Films with (010) faces and their calculated minimum direct gap, electron affinity and ionisation energy

For 10 films with (010) faces, the minimum direct gap, electron affinity and ionisation energy were obtained from SCAN calculations carried out in VASP, and the results are compiled below. Prior to these calculations, all structures were relaxed with PBE.

```
crystal            crystal structure                    film  minimum direct gap (eV)  electron affinity (eV)  ionisation energy (eV)
NaAlO2(010)                   Pna2_1                  10.6 Å                     3.54                     2.4                   5.939
PbCO3(010)                      Pnma                   5.2 Å                     4.15                     2.9                   6.978
Sc3InN4(010)                  P2_1/m                   8.1 Å                     0.93                     3.0                   3.925
AlGa2AsPN(010)                     –  7 Å, As at the surface                     2.06                     3.6                   5.682
YSc3Al2In3N9(010)                  –  7 Å, Al at the surface                     1.24                     3.8                   4.865
BeCd2Se2S(010)                  Imm2                  18.4 Å                     1.57                     4.1                   5.664
Al2InAs3(010)                   Imm2                  12.4 Å                     1.52                     4.2                   5.356
SiGe2C3(010)                      Cm                   9.6 Å                     0.43                     4.6                   4.785
SiO2(010)                          –   9 Å, O at the surface                     2.09                     4.8                   6.908
GeSnO4(010)                     Cmmm                   6.6 Å                     1.57                     6.5                   8.076
```

A larger minimum direct gap is generally accompanied by a higher ionisation energy, although the trend is not strict. An exception is provided by NaAlO2(010) and GeSnO4(010): NaAlO2(010) has the larger minimum direct gap (3.54 eV against 1.57 eV), yet its ionisation energy is lower (5.939 eV against 8.076 eV). The ionisation energies range from 3.925 eV for Sc3InN4(010) to 8.076 eV for GeSnO4(010). A mean ionisation energy of 6.975 eV is found for the 4 crystals that contain oxygen, and of 5.046 eV for the others.